# Longitudinal speed of sound, elastic constant C44, bulk modulus and Poisson's ratio across crystals that contain cobalt

The table lists the longitudinal speed of sound, elastic constant C44, bulk modulus and Poisson's ratio of 8 crystals that contain cobalt, all calculated with PBEsol in the unnamed plane-wave code.

| crystal | structure | longitudinal speed of sound (km/s) | C44 (GPa) | bulk modulus (GPa) | Poisson's ratio |
|---|---|---|---|---|---|
| LiAlCo4Se8 | F-43m | 4.74 | 45.49 | 84.46 | 0.314 |
| Nb3Co2Cu | P4/mmm | 5.51 | 99.79 | 204.93 | 0.377 |
| MnCoIrSi | F-43m | 5.70 | 120.97 | 254.21 | 0.345 |
| Al2CoW | P4/mmm | 5.73 | 120.46 | 198.46 | 0.319 |
| Al4Co2AgRu | I4/mmm | 6.56 | 113.19 | 178.51 | 0.275 |
| TiAl2Co | P4/mmm | 7.35 | 131.18 | 146.47 | 0.244 |
| Al3Co | P6_3/mmc | 7.36 | 66.32 | 136.17 | 0.282 |
| CoMoSi4 | P4/mmm | 8.04 | 126.53 | 206.88 | 0.236 |

At the top of the Poisson's ratio range stands Nb3Co2Cu with 0.377. At the bottom stands CoMoSi4 with 0.236. As the Poisson's ratio grows, the longitudinal speed of sound tends to fall, though not in every case. An exception appears between MnCoIrSi (Poisson's ratio 0.345, longitudinal speed of sound 5.70 km/s) and LiAlCo4Se8 (Poisson's ratio 0.314, longitudinal speed of sound 4.74 km/s). The Poisson's ratio is higher for MnCoIrSi, but its longitudinal speed of sound is higher.